For 6 crystals of space group Pmm2 that contain tungsten, I calculated the Drude plasma energy, lattice parameter c, lattice parameter b and Poisson's ratio with PBEsol in VASP. The results are in the table below.

```
crystal  Drude plasma energy (eV)   c (Å)   b (Å)  Poisson's ratio
WMoN2                        7.09  4.9332  2.8538             0.31
VWC2                         4.97  4.9320  2.8536             0.26
AgPtW2                       4.50  5.0003  4.5205             0.34
TiWC2                        4.45  5.1236  2.9286             0.30
PtRuW2                       5.52  4.8168  4.4475             0.28
PtIrW2                       5.38  4.8628  4.4502             0.26
```

At 7.09 eV, the Drude plasma energy of WMoN2 is the highest in the table. That of TiWC2, at 4.45 eV, is the lowest. Crystals with a larger lattice parameter c tend, on the whole, to have a lower Drude plasma energy. For WMoN2 and PtIrW2 the tendency is reversed. The lattice parameter c is 4.9332 Å for WMoN2 and 4.8628 Å for PtIrW2, while the Drude plasma energy is 7.09 eV and 5.38 eV, so that the Drude plasma energy of WMoN2 is higher despite its larger lattice parameter c. WMoN2 and VWC2 have nearly the same lattice parameter c (4.9332 Å and 4.9320 Å) but clearly different values of Drude plasma energy (7.09 eV and 4.97 eV).